## Results for crystals that contain arsenic, minimum direct gaps

For 18 crystals that contain arsenic I computed the minimum direct gaps with PBE in Quantum ESPRESSO, and the results are collected in the table below. Before these calculations, all structures had been relaxed with PBEsol. The mean atomic mass given in the table is derived from the formula alone.

| crystal | structure | minimum direct gap (eV) | mean atomic mass (u) |
|---|---|---|---|
| AuAsP2O7 | C2 | 2.414 | 40.5 |
| Ga3InAsP3 | Cm | 0.831 | 61.5 |
| TaPb2AsO6 | Amm2 | 1.481 | 76.6 |
| Li6BiAsO8 | P2 | 2.046 | 28.3 |
| Lu2AsPO8 | I-4m2 | 4.278 | 48.7 |
| Al4Sb3As | R3m | 0.406 | 68.5 |
| AlIn2As3 | I-4m2 | 0.326 | 80.2 |
| Li6SbAsO8 | P2 | 3.372 | 22.9 |
| GaIn2As2P | Cm | 0.156 | 80.0 |
| Al8Sb3AsP4 | R3m | 0.581 | 48.7 |
| Ga2In2As3P | Pm | 0.155 | 78.1 |
| B3Sb2As | I-4m2 | 0.773 | 58.5 |
| B2SbAs | P3m1 | 1.086 | 54.6 |
| KZnAs | P6_3/mmc | 0.456 | 59.8 |
| Al3AsP2 | Cc | 1.697 | 36.3 |
| RbSr2AsI2 | P-6m2 | 0.905 | 98.2 |
| Al5SbAs2P2 | I-4m2 | 1.125 | 46.8 |
| Al3Ga2AsP4 | Cm | 1.943 | 41.9 |

The minimum direct gap spans from 0.155 eV for Ga2In2As3P up to 4.278 eV for Lu2AsPO8. Crystals with a higher mean atomic mass tend to have a smaller minimum direct gap, though the trend is not strict. The trend breaks for TaPb2AsO6 relative to Al8Sb3AsP4, where a higher mean atomic mass (76.6 u rather than 48.7 u) comes with a minimum direct gap that is larger, namely 1.481 eV rather than 0.581 eV. A further case that does not fit is RbSr2AsI2 compared with Al4Sb3As: even with the higher mean atomic mass of the two, 98.2 u against 68.5 u, RbSr2AsI2 shows a larger minimum direct gap of 0.905 eV, while Al4Sb3As sits at 0.406 eV. Splitting the table, the 5 crystals that contain oxygen come to a mean minimum direct gap of 2.718 eV, and the others to 0.803 eV. As with any calculation of this kind, it remains open whether all of these crystals can be made, and some of them exist only on paper.